Quantum ESPRESSO calculations at the PBEsol level gave the maximum atomic spin moment and formation energy of the 11 crystals of three elements listed here.

\begin{tabular}{lrrr}
\hline
crystal & structure & max. spin moment of an atom (μB) & formation energy (eV/atom) \\
\hline
FeCo12Ir & R-3 & 2.615 & 0.03 \\
Fe5Ni4Pt3 & Pm & 2.855 & -0.13 \\
FeSiGe & Cmmm & 1.092 & -0.26 \\
Al2Co2Cu3 & R3m & 1.720 & 0.04 \\
CrWN2 & P-62m & 1.445 & -0.59 \\
Ni2MoSn & Heusler & 0.649 & 0.08 \\
Co3Cu3Sb2 & P4mm & 1.013 & 0.12 \\
NaCoCl3 & Cmcm & 2.460 & -1.04 \\
MnFeCo2 & P2/m & 2.462 & 0.09 \\
Co3IrSi4 & Pm & 0.255 & -0.63 \\
Nb3VO8 & C2/m & 1.457 & -2.60 \\
\hline
\end{tabular}

Fe5Ni4Pt3 has the largest maximum atomic spin moment in the table (2.855 μB), and Co3IrSi4 has the smallest (0.255 μB). The maximum atomic spin moment does not follow the formation energy in any clear way here. Averaged over the 4 crystals that contain iron, the maximum atomic spin moment is 2.256 μB. The remaining crystals average 1.286 μB.